## Results for energy above the bulk and minimum direct gap of sheets that contain tungsten

The table lists the energy above the bulk and minimum direct gap of 13 sheets that contain tungsten, as calculated with r2SCAN+rVV10 in VASP.

| crystal | form | energy above the bulk (J/m²) | minimum direct gap (eV) |
|---|---|---|---|
| WSe2 | 3 layers | 0.368 | 1.59 |
| W2Te3S | 2 layers | 0.333 | 1.14 |
| WSeS | single layer | 0.382 | 1.84 |
| WTe2 | 3 layers | 0.378 | 1.10 |
| WMoSe4 | single layer | 0.357 | 1.59 |
| W2TeS3 | 2 layers | 0.420 | 0.86 |
| WMoSe2S2 | 2 layers | 0.410 | 1.04 |
| WMoTe4 | 4 layers | 0.361 | 0.99 |
| WMoTe3Se | 2 layers | 0.352 | 1.23 |
| Ag2WSe4 | single layer | 0.306 | 1.50 |
| WS2 | 5 layers | 0.399 | 1.90 |
| WMo3O12 | single layer | 0.396 | 1.26 |
| WMoO6 | single layer | 0.422 | 2.56 |

- Of all entries, WMoO6 has the largest minimum direct gap, at 2.56 eV, while W2TeS3 has the smallest, at 0.86 eV.
- Across these crystals, the minimum direct gap gives no clear indication of the energy above the bulk.
- For the 5 entries that contain tellurium, the mean minimum direct gap comes to 1.06 eV. The other entries give a mean of 1.66 eV.